Calculated Debye temperature and density for crystals that contain fluorine

The table below lists the Debye temperature and density of 10 crystals that contain fluorine. All values were calculated with LDA in SIESTA.

```
crystal           structure  elastic Debye temperature (K)  density (g/cm³)
BaF2               fluorite                            288             5.22
Cd2HgF6               P-3m1                            297             7.76
ZnTlF3     cubic perovskite                            302             8.19
RbMgF3     cubic perovskite                            504             4.39
KCoF3      cubic perovskite                            441             4.15
KMgF3      cubic perovskite                            589             3.33
Ba3SrF8               Pm-3m                            313             5.11
BaSr3F8               Pm-3m                            363             4.76
Cs2CdPbF6             Fm-3m                            242             6.15
KZnF3      cubic perovskite                            472             4.25
```

As a rule, crystals with a higher Debye temperature have a lower density, though the rule does not hold in every case. ZnTlF3 does not follow this pattern. Its Debye temperature of 302 K is higher than the 288 K of BaF2, yet its density, 8.19 g/cm³, is higher than that of BaF2 (5.22 g/cm³).

We can split the table into two groups. The 3 crystals that contain potassium have an average density of 3.91 g/cm³, and the other crystals average 5.94 g/cm³. Among these crystals, the density is highest for ZnTlF3, where it reaches 8.19 g/cm³. It is lowest for KMgF3, at 3.33 g/cm³. As a rule, LDA gives slightly smaller volumes than measurement does, which makes the densities slightly too high.